## The density, lattice parameter a and minimum direct gap of crystals of space group P3m1 that contain sulfur from calculation

I ran RPBE calculations in SIESTA 5.4.2 for 10 crystals of space group P3m1 that contain sulfur, and the table gives their density, lattice parameter a and minimum direct gap. The mean atomic mass is fixed by the formula of each crystal, so it is not an output of the calculations.

| crystal | density (g/cm³) | a (Å) | mean atomic mass (u) | minimum direct gap (eV) |
|---|---|---|---|---|
| HgSiCS | 6.80 | 3.404 | 68.2 | 0.203 |
| Cd3HgSe2S2 | 5.48 | 4.354 | 95.0 | 0.354 |
| ZnCd3Sn2Se5S | 4.60 | 4.362 | 88.9 | 0.779 |
| ZnBe2Cd3Se5S | 4.73 | 4.075 | 70.6 | 0.814 |
| ZnCd3Se2S2 | 4.78 | 4.253 | 78.1 | 0.948 |
| Cd3SnSe2S2 | 4.58 | 4.339 | 84.8 | 1.030 |
| Mg2ZnCd3Se5S | 4.25 | 4.325 | 73.2 | 1.055 |
| MgCd3Se2S2 | 4.32 | 4.309 | 72.9 | 1.224 |
| MgCdSeS | 3.69 | 4.291 | 61.9 | 1.463 |
| MgCdS2 | 3.29 | 4.167 | 50.2 | 2.116 |

At the top of the density range is HgSiCS with 6.80 g/cm³, and at the bottom is MgCdS2 with 3.29 g/cm³. Crystals with a larger minimum direct gap mostly have a lower density.

An exception to this is ZnCd3Se2S2. Its minimum direct gap (0.948 eV) is larger than that of ZnCd3Sn2Se5S (0.779 eV), yet its density (4.78 g/cm³) is higher than the 4.60 g/cm³ of ZnCd3Sn2Se5S. I split the table into the 4 crystals that contain magnesium and the others. The mean density is 3.89 g/cm³ in the first group and 5.16 g/cm³ in the second.